Calculated volume per atom and band gap for crystals of space group I-42m

This table lists the volume per atom and band gap of 10 crystals of space group I-42m, calculated with PBE in the unnamed plane-wave code. The mean atomic mass is not a calculated result. It follows directly from the chemical formula.

```json
[
  {"crystal": "Si4BN3", "volume per atom (Å³)": 10.4, "band gap (eV)": 0.0, "mean atomic mass (u)": 21},
  {"crystal": "YAl3N4", "volume per atom (Å³)": 12.3, "band gap (eV)": 2.6, "mean atomic mass (u)": 28},
  {"crystal": "BP", "volume per atom (Å³)": 15.7, "band gap (eV)": 1.3, "mean atomic mass (u)": 21},
  {"crystal": "Al4BSbP2", "volume per atom (Å³)": 20.9, "band gap (eV)": 0.0, "mean atomic mass (u)": 38},
  {"crystal": "Be3Te4", "volume per atom (Å³)": 24.7, "band gap (eV)": 0.0, "mean atomic mass (u)": 77},
  {"crystal": "Zn3BeTe4", "volume per atom (Å³)": 27.6, "band gap (eV)": 1.6, "mean atomic mass (u)": 89},
  {"crystal": "Ga4Sb3As", "volume per atom (Å³)": 28.3, "band gap (eV)": 0.0, "mean atomic mass (u)": 90},
  {"crystal": "AlGa3Sb4", "volume per atom (Å³)": 30.0, "band gap (eV)": 0.1, "mean atomic mass (u)": 90},
  {"crystal": "Cd4Te3O", "volume per atom (Å³)": 30.0, "band gap (eV)": 0.0, "mean atomic mass (u)": 106},
  {"crystal": "Cd3HgTe4", "volume per atom (Å³)": 36.4, "band gap (eV)": 0.2, "mean atomic mass (u)": 131}
]
```

These data do not suggest a clear dependence of the mean atomic mass on the band gap.